Calculated volume per atom and density, crystals that contain iridium

For 7 crystals that contain iridium, the volume per atom and density were calculated with PBE using VASP. The results are tabulated below. Mean atomic mass was not a result of the runs. It was worked out from each formula.

| crystal | mean atomic mass (u) | volume per atom (Å³) | density (g/cm³) |
|---|---|---|---|
| TbIr2P (P4/mmm) | 143.6 | 19.9 | 12.0 |
| Fe2Ir (antifluorite) | 101.3 | 14.3 | 11.8 |
| IrC3 (Im-3m) | 57.1 | 9.0 | 10.6 |
| EuAlIr (P-6m2) | 123.7 | 22.3 | 9.2 |
| IrRuSi3 (P4/mmm) | 75.5 | 15.7 | 8.0 |
| Be5Ir (P6/mmm) | 39.5 | 8.8 | 7.4 |
| La2Ir (CdI2 type) | 156.7 | 35.1 | 7.4 |

At the top of the range for volume per atom stood La2Ir with 35.1 Å³, and at the bottom stood Be5Ir with 8.8 Å³. A higher mean atomic mass tended to go with a larger volume per atom in this table. TbIr2P and EuAlIr were one exception. Although TbIr2P had the higher mean atomic mass (143.6 u, against 123.7 u for EuAlIr), its volume per atom of 19.9 Å³ was smaller than the 22.3 Å³ of EuAlIr.